Formation energy, volume per atom and density of crystals that contain boron

Calculated values (PBE+D3, CP2K) of the formation energy, volume per atom and density for 9 crystals that contain boron follow.

| crystal | structure | formation energy (eV/atom) | volume per atom (Å³) | density (g/cm³) |
|---|---|---|---|---|
| BaSrLi2B6S12 | P1 | -1.0187 | 21.295 | 2.44 |
| BP | NiAs type | 0.7064 | 10.092 | 3.44 |
| AlB5As6 | Amm2 | 0.4769 | 19.637 | 3.74 |
| AlBSbP | Pmm2 | 0.0787 | 19.056 | 4.15 |
| AlBAs2 | P3m1 | -0.0193 | 18.403 | 4.23 |
| AlBSb2 | P3m1 | 0.3086 | 23.899 | 4.89 |
| InB6Sb7 | Fmm2 | 0.8890 | 24.012 | 5.10 |
| Ga2BSbAs2 | Cm | -0.0225 | 21.650 | 5.39 |
| In4B4Bi5As3 | Pmm2 | 0.4612 | 25.841 | 7.12 |

Crystals with a larger volume per atom mostly have a higher density as well. An exception: BaSrLi2B6S12, with volume per atom 21.295 Å³, has a density of 2.44 g/cm³, while AlBAs2, with volume per atom 18.403 Å³, has 4.23 g/cm³. So BaSrLi2B6S12 has the larger volume per atom, but its density is lower. Rule: density = mean atomic mass / volume per atom. For u and Å³, the factor 1.6605 converts the result to g/cm³. BaSrLi2B6S12 and Ga2BSbAs2 have nearly the same volume per atom (21.295 Å³ and 21.650 Å³) but clearly different density (2.44 g/cm³ and 5.39 g/cm³).